For this exercise we computed the band gap and volume per atom of 18 crystals of space group Cm with LDA, using VASP 6.6.1, and collected the results in the following table.

```
crystal     band gap (eV)  volume per atom (Å³)
MoSiGe               0.00                13.872
TaNb5Bi6             0.00                21.991
AlGaB3P3N2           0.00                11.755
Ga6SbN5              0.00                13.313
Ta2O5                3.06                12.504
AlIn5Sb5P            0.00                31.237
Al2Ga3As5            1.05                22.261
TaNb3C2N2            0.00                12.376
Al2B3P3N2            0.00                11.641
Zn5CdO6              0.33                12.064
AlGa2P3              1.42                19.816
Bi3SbTe4S2           0.00                29.539
Al2InN3              2.07                11.715
HfGeSn2N4            1.12                14.771
Be2TeSe              1.91                18.967
ScIn3N4              0.84                14.783
AlGaIn4As6           0.00                25.656
Al3Ga3P4N2           0.00                16.561
```

The volume per atom ranges from 11.641 Å³ for Al2B3P3N2 up to 31.237 Å³ for AlIn5Sb5P. If you compare the band gap with the volume per atom, you will not find a consistent pattern in this table. Grouping the crystals gives the following means for the volume per atom: 24.696 Å³ for the 3 that contain antimony, and 16.049 Å³ for the remainder.

With LDA, calculated band gaps usually come out smaller than the measured values. Keep in mind that LDA usually gives slightly smaller volumes than measured, and therefore slightly too high densities. Calculations of this kind do not show whether all of these crystals can actually be made, and some of them exist only on paper.